# Calculated band gap and mean nearest-neighbour distance of crystals that contain cadmium

All band gap and mean nearest-neighbour distance values in the following table come from PBE calculations in VASP 6.6.1. The table covers 11 crystals that contain cadmium.

```
crystal     structure  band gap (eV)  mean nearest-neighbour distance (Å)
ScCd        CsCl type            0.0                                3.070
Cd2TeS         P4/mmm            0.0                                2.926
Cd2BiCl         P-6m2            0.0                                2.925
Cd4Au            Ccce            0.0                                2.846
Cd6Te4SeS        C222            0.5                                2.742
Al2Cd3Pt3        Pmm2            0.0                                2.586
Zn2Cd3S5          R3m            1.2                                2.451
Zn2Cd2SeS3       Fmm2            1.1                                2.438
Cd3SeC           Pmmm            0.0                                2.407
Mg2CdHg3O6       P3m1            0.0                                2.299
Cd2Cu2N        P4/mmm            0.0                                2.257
```

Of all entries, ScCd has the largest mean nearest-neighbour distance, at 3.070 Å, and Cd2Cu2N the smallest, at 2.257 Å. In this table, mean nearest-neighbour distance and band gap are not related in any clear way.

With PBE, calculated band gaps usually come out smaller than the measured values.